Crystals of space group Fm-3m that contain oxygen and their density and lattice parameter a

Listed here are 13 crystals of space group Fm-3m that contain oxygen together with their density and lattice parameter a. The calculations used PET-MAD-S 1.6+D3(BJ) as implemented in UPET. Only the mean atomic mass is not calculated. It is fixed by the formula.

```
crystal    density (g/cm³)  mean atomic mass (u)  a (Å)
Ba2YNbO6              6.12                 55.25   8.43
Ba2ZnWO6              7.76                 61.99   8.10
Ba2MgSO6              6.04                 42.70   7.77
MgV2O6                3.74                 24.69   7.34
Ba2TiSnO6             6.71                 53.72   8.10
Ba2SnPbO6             7.78                 69.66   8.41
Sr2AlBiO6             6.77                 50.72   7.92
CaV2O6                3.92                 26.44   7.39
Ba2TaBiO6             8.02                 76.06   8.57
K2TaNbO6              5.87                 44.80   7.97
Ba2ZnMoO6             6.69                 53.20   8.08
Ba2ZrTiO6             6.22                 50.97   8.16
SrV2O6                4.59                 31.72   7.45
```

On the whole, lattice parameter a follows mean atomic mass: where the mean atomic mass is higher, the lattice parameter a tends to be larger. Ba2ZnWO6 and Ba2ZrTiO6 go against this: Ba2ZnWO6 has the higher mean atomic mass of the two (61.99 u against 50.97 u), yet its lattice parameter a is smaller, 8.10 Å against 8.16 Å.